## A table of crystals of three elements with their mean nearest-neighbour distance, Young's modulus and Debye temperature

The table lists 15 crystals of three elements with their mean nearest-neighbour distance, Young's modulus and Debye temperature, calculated with PET-OMAD-S in UPET. The formula alone fixes the mean atomic mass, so this column is not a calculated result.

| crystal | structure | mean nearest-neighbour distance (Å) | Young's modulus (GPa) | mean atomic mass (u) | elastic Debye temperature (K) |
|---|---|---|---|---|---|
| V2WP3 | P-62c | 2.385 | 325 | 63 | 569.93 |
| BaSrAl8 | Cmmm | 2.805 | 53 | 44 | 294.08 |
| Ge2Pb2C | Cm | 2.317 | 28 | 114 | 131.16 |
| Ba4ICl7 | Pm | 3.116 | 32 | 77 | 179.31 |
| Mg2SeS | P-4m2 | 2.486 | 39 | 40 | 263.16 |
| Sc3AlPb | Pm-3m | 2.739 | 78 | 74 | 286.92 |
| Cd3HgS4 | P-4m2 | 2.526 | 44 | 83 | 196.12 |
| ZrSnS4 | Imma | 2.550 | 66 | 56 | 298.20 |
| GaIn3N4 | Pm-3m | 2.285 | 266 | 59 | 521.94 |
| HfWO4 | Pmmm | 2.024 | 191 | 71 | 388.93 |
| LiMgAs | half-Heusler | 2.664 | 83 | 35 | 410.70 |
| AlGa4As5 | Imm2 | 2.453 | 93 | 68 | 318.39 |
| Al4Sb3P | Pmm2 | 2.523 | 76 | 63 | 304.98 |
| W2MoSi6 | Fmmm | 2.592 | 395 | 70 | 602.23 |
| Hf2VB6 | R-3m | 1.979 | 491 | 53 | 736.74 |

Of all entries, Hf2VB6 has the highest Young's modulus (491 GPa) and Ge2Pb2C has the lowest (28 GPa). Comparing any two crystals, the one with the higher Young's modulus usually has the higher Debye temperature too. Sc3AlPb and ZrSnS4 go against this tendency: Sc3AlPb has the higher Young's modulus (78 GPa against 66 GPa), yet its Debye temperature, 286.92 K, is lower than that of ZrSnS4, 298.20 K. Averaged over the 3 crystals that contain tungsten, the Young's modulus is 304 GPa. For the remaining crystals the mean is 112 GPa.